### Crystals of three elements: density and volume per atom

Using MACE-MPA-0 in MACE, we calculated the density and volume per atom of 12 crystals of three elements, and the results are listed below. The column for mean atomic mass is taken from the formula of each crystal, not from the calculations.

| crystal | structure | density (g/cm³) | mean atomic mass (u) | volume per atom (Å³) |
|---|---|---|---|---|
| Hg2Pb3Te5 | C2/m | 8.30 | 166.08 | 33.2 |
| Rh2IrSn | I4/mmm | 13.96 | 129.19 | 15.4 |
| In3SbAs2 | I-4m2 | 5.35 | 102.68 | 31.8 |
| Hf3Ta5N8 | Amm2 | 14.66 | 97.02 | 11.0 |
| Hf2Al3Ni | R-3m | 8.38 | 82.77 | 16.4 |
| Cs2AuF4 | I4/mmm | 5.55 | 76.97 | 23.0 |
| Fe2GeSn | P-6m2 | 7.74 | 75.76 | 16.2 |
| Co2NiSi6 | Cmmm | 4.87 | 38.34 | 13.1 |
| YSc4N5 | C2/m | 4.60 | 33.88 | 12.2 |
| Li6Br3N | P-3m1 | 2.94 | 29.54 | 16.7 |
| LiTi2O4 | Imm2 | 3.83 | 23.81 | 10.3 |
| KCO2 | Pbam | 2.28 | 20.78 | 15.1 |

In most cases, the crystals with a higher mean atomic mass also show a higher density. Exceptions exist. For Hg2Pb3Te5, the mean atomic mass is 166.08 u and the density 8.30 g/cm³, for Hf3Ta5N8 they are 97.02 u and 14.66 g/cm³, so the mean atomic mass of Hg2Pb3Te5 is higher while its density is lower. Why is Hg2Pb3Te5 less dense than Hf3Ta5N8 when its atoms are heavier? Its volume per atom is 33.2 Å³, while that of Hf3Ta5N8 is 11.0 Å³. With density equal to mean atomic mass over volume per atom, the larger volume outweighs the extra mass. The highest density in the table belongs to Hf3Ta5N8 (14.66 g/cm³). The lowest density belongs to KCO2 (2.28 g/cm³).